**The effective hole mass, effective electron mass and band gap of crystals that contain gallium compared**

Consider the 8 crystals that contain gallium in the table below, whose effective hole mass, effective electron mass and band gap have been obtained from WC calculations run in GPAW 26.7.0. The calculations were done on structures relaxed beforehand with a separate method, PBEsol.

| crystal | structure | hole mass (mₑ) | electron mass (mₑ) | band gap (eV) |
|---|---|---|---|---|
| LuAlGa2O6 | R3 | 2.0 | 0.31 | 3.1 |
| AlGaO3 | R3m | 0.8 | 0.29 | 2.9 |
| Ga3AlN4 | P3m1 | 0.5 | 0.21 | 2.4 |
| ScGaO3 | P6_3/mmc | 0.6 | 0.27 | 2.1 |
| Al2GaInN4 | P-42m | 0.5 | 0.21 | 1.9 |
| ScAlGaIn3N6 | Cm | 0.4 | 0.16 | 0.9 |
| AlGaInAs3 | P1 | 0.1 | 0.04 | 0.6 |
| YGaN2 | P-4m2 | 1.4 | 0.22 | 0.4 |

Broadly speaking, the crystals with a larger effective hole mass are also those with a larger effective electron mass, though the link is a tendency rather than a rule. A case that runs against it is YGaN2, whose effective hole mass of 1.4 mₑ exceeds the 0.8 mₑ of AlGaO3, while its effective electron mass of 0.22 mₑ is smaller than the value for AlGaO3, 0.29 mₑ. The effective hole mass is largest for LuAlGa2O6, at 2.0 mₑ, and smallest for AlGaInAs3, at 0.1 mₑ.